Here are 8 crystals with the cubic Laves structure. Their elastic constant C12 and Grüneisen parameter were calculated with PBEsol in VASP.

| crystal | C12 (GPa) | Grüneisen parameter at 300 K |
|---|---|---|
| Au2Bi | 107.7 | 3.214 |
| BaPt2 | 96.9 | 2.101 |
| YRh2 | 137.9 | 1.905 |
| NaPt2 | 103.6 | 1.767 |
| CaPd2 | 87.1 | 1.734 |
| MgCu2 | 80.6 | 1.712 |
| NaAg2 | 44.5 | 1.689 |
| CaNi2 | 78.3 | 1.553 |

A larger Grüneisen parameter usually goes with a higher elastic constant C12. Au2Bi and YRh2 go against this: Au2Bi has the larger Grüneisen parameter (3.214 vs 1.905), yet its elastic constant C12 is lower (107.7 GPa vs 137.9 GPa). At 3.214, the Grüneisen parameter of Au2Bi is the largest here. The Grüneisen parameter of CaNi2, 1.553, is the smallest.